# Crystals that contain zinc: longitudinal speed of sound, elastic constant C44 and Debye temperature

The longitudinal speed of sound, elastic constant C44 and Debye temperature given here for 16 crystals that contain zinc are computed values. They come from MACE-MPA-0 calculations carried out with MACE.

| crystal | structure | longitudinal speed of sound (km/s) | C44 (GPa) | elastic Debye temperature (K) |
|---|---|---|---|---|
| Sc2ZnO4 | spinel | 7.691 | 87.81 | 586.23 |
| Mg2Zn3O5 | R3m | 6.492 | 38.02 | 462.92 |
| Zn4AlGaO7 | P6_3/mmc | 6.456 | 48.33 | 455.88 |
| Ti2ZnCdO6 | R3 | 6.410 | 27.76 | 443.28 |
| ZnSiP2 | P-4m2 | 6.540 | 54.59 | 428.51 |
| Ca2ZnCl2O2 | I4/mmm | 5.391 | 22.81 | 373.08 |
| Mg4ZnSe5 | I4/m | 5.095 | 41.82 | 359.84 |
| MgZn4S5 | I-4 | 5.400 | 40.88 | 335.75 |
| Y3Zn2Cu | P4/mmm | 4.284 | 41.25 | 280.46 |
| Li4ZnGaAg2 | R3m | 3.768 | 17.39 | 269.84 |
| Zn6Te5S | P31m | 3.804 | 18.13 | 221.21 |
| Mg2ZnBeTe4 | R3m | 4.000 | 14.28 | 216.00 |
| Mg2Zn2Te3Se | R3m | 3.820 | 14.27 | 208.22 |
| ZnSnBi2O6 | R3 | 3.495 | 18.80 | 195.36 |
| K4ZnAsP | R3m | 3.394 | 4.99 | 189.91 |
| ZrZnCu2Se4 | I-42m | 3.634 | 8.41 | 159.15 |

In this table, longitudinal speed of sound and elastic constant C44 mostly rise together. A few crystals may depart from this. Mg2Zn2Te3Se and ZnSnBi2O6 run against this trend. Mg2Zn2Te3Se has the higher longitudinal speed of sound (3.820 km/s against 3.495 km/s). Yet its elastic constant C44 is lower, at 14.27 GPa against 18.80 GPa. Another exception is found for Mg2Zn3O5 and Mg4ZnSe5. The longitudinal speed of sound of Mg2Zn3O5 is higher, at 6.492 km/s compared with 5.095 km/s for Mg4ZnSe5. Yet the elastic constant C44 of Mg2Zn3O5 is lower, at 38.02 GPa compared with 41.82 GPa. Averaged over the 3 crystals that contain tellurium, the elastic constant C44 is 15.56 GPa. Averaged over the rest, it is 34.84 GPa. The elastic constant C44 of Sc2ZnO4 is the highest in this set, at 87.81 GPa. At the other end, K4ZnAsP has an elastic constant C44 of 4.99 GPa.